The following table collects formation energy, electron mean free path at 300 K and phonon-limited resistivity at 300 K for 17 crystals that contain titanium. These are calculated values, obtained with PBEsol using the unnamed plane-wave code.

```
crystal            formation energy (eV/atom)  electron mean free path at 300 K (nm)  resistivity from phonons at 300 K (μΩ cm)
ScTiN2 (R-3m)                          -2.014                                    7.7                                       13.1
HfTi2TaN4 (Pmm2)                       -1.673                                    5.6                                       21.6
TiMoN (P3m1)                           -0.980                                    7.5                                       15.9
Ti2GeC (P6_3/mmc)                      -0.913                                    8.8                                       16.1
Ti3WC4 (I4/mmm)                        -0.779                                    6.2                                       20.7
YTiGe (P4/nmm)                         -0.762                                    3.4                                       59.6
TiAlRu2 (Heusler)                      -0.739                                    4.1                                       22.1
TiIr3 (I4/mmm)                         -0.599                                    4.8                                       20.3
TiRu2Ge (P4/mmm)                       -0.580                                   11.4                                       26.4
TiSiGe (F222)                          -0.576                                   11.3                                       12.7
TiAl2Ni (P4/mmm)                       -0.563                                   10.0                                       14.2
TiTaRu2 (P4/mmm)                       -0.533                                    4.0                                       37.2
TiAl (Pnma)                            -0.390                                    5.7                                       55.3
Ti3Zn2W (P4/mmm)                       -0.173                                    3.8                                       36.2
TiMo3 (Fm-3m)                          -0.127                                    9.8                                        7.2
Ti2CuW (P4/mmm)                        -0.077                                    3.5                                       27.3
TiTaMo2 (Cmm2)                         -0.042                                    3.8                                       22.5
```

There is a tendency in the table for the phonon-limited resistivity at 300 K to be lower where the electron mean free path at 300 K is longer. The tendency is not without exceptions. Compare TiRu2Ge with TiMoN: the electron mean free path at 300 K of TiRu2Ge, 11.4 nm, is longer than the 7.5 nm of TiMoN, and yet the phonon-limited resistivity at 300 K of TiRu2Ge, 26.4 μΩ cm, is higher than that of TiMoN, 15.9 μΩ cm.